This page collects the calculated net spin moment per atom, formation energy and degree of spin polarisation near the Fermi level of 10 crystals that contain aluminium, obtained with PBEsol in VASP 6.6.1.

```
crystal     structure  net moment per atom (μB)  formation energy (eV/atom)  degree of spin polarisation (%)
AlFe7          I4/mmm                     1.751                      -0.093                             12.5
VAlSe3            R32                     0.400                      -0.703                             98.2
AlCo4Ni2Pt       R-3m                     0.845                      -0.029                             68.4
Al2CoCu2          R3m                     0.177                      -0.049                             36.6
Al5NiW2        P4/mmm                     0.018                      -0.137                             15.1
Al2CuPtRu2      P-4m2                     0.192                       0.277                             20.9
Mn3Al          I4/mmm                     0.336                      -0.111                             47.9
AlNi7          I4/mmm                     0.313                      -0.217                             67.8
MnAlCd2       Heusler                     0.902                       0.301                             40.5
MnAl2FePt4       R-3m                     0.922                      -0.580                             46.4
```

AlFe7 has the largest net spin moment per atom in the table, 1.751 μB, and Al5NiW2 the smallest net spin moment per atom, 0.018 μB. Across these crystals, net spin moment per atom and degree of spin polarisation near the Fermi level do not follow each other in any clear way. Some of these crystals exist only on paper, and calculations like these cannot tell whether all of them can be made.